### Calculated density of states near the Fermi level and substitution energy for cobalt-doped crystals

Collected here are 16 cobalt-doped crystals together with their density of states near the Fermi level and substitution energy, as calculated in VASP with PBEsol.

| crystal | crystal structure | defect | DOS within 0.4 eV of the Fermi level (states/eV per atom) | substitution energy (eV) |
|---|---|---|---|---|
| Zn2C | rutile | Co-doped, cell of 24 atoms | 0.202 | 0.30 |
| Si3C | P-4m2 | Co-doped, cell of 32 atoms | 0.229 | -1.04 |
| NiSi2 | I4/mmm | Co-doped, −0.75% biaxial strain in the (001) plane, cell of 24 atoms | 0.258 | -0.75 |
| Al3NiPt | P3m1 | Co-doped, cell of 30 atoms | 0.268 | 1.28 |
| LiGa2Pd | Heusler | Co-doped, cell of 32 atoms | 0.270 | 0.80 |
| NiB | Cmcm | Co-doped, cell of 24 atoms | 0.319 | -0.40 |
| MnB2 | P6/mmm | Co-doped, cell of 24 atoms | 0.360 | 1.22 |
| PdPtSi | I-4m2 | Co-doped, cell of 24 atoms | 0.373 | 0.37 |
| Ni2Si | Pnma | Co-doped, cell of 24 atoms | 0.431 | 0.08 |
| LaAl2Ru2B | P4/mmm | Co-doped, cell of 24 atoms | 0.432 | 0.50 |
| SrPd2 | cubic Laves | Co-doped, cell of 24 atoms | 0.582 | 1.72 |
| NiMoP | P-62m | Co-doped, cell of 27 atoms | 0.641 | -0.25 |
| NiSe | NiAs type | Co-doped, cell of 32 atoms | 0.706 | 0.16 |
| ZrTiCu2 | Cm | Co-doped, cell of 24 atoms | 1.050 | -0.55 |
| Ti3Ir | Pm-3n | Co-doped, cell of 32 atoms | 1.288 | 1.80 |
| ZrV2 | cubic Laves | Co-doped, cell of 24 atoms | 1.464 | -1.52 |

Sorting the crystals by substitution energy leaves their density of states near the Fermi level without any recognisable pattern. If we separate the 3 crystals that contain palladium from the rest, their mean substitution energy is 0.96 eV, compared with 0.06 eV for the rest.

Each defect is neutral, and its energy assumes that atoms are exchanged with the pure elements.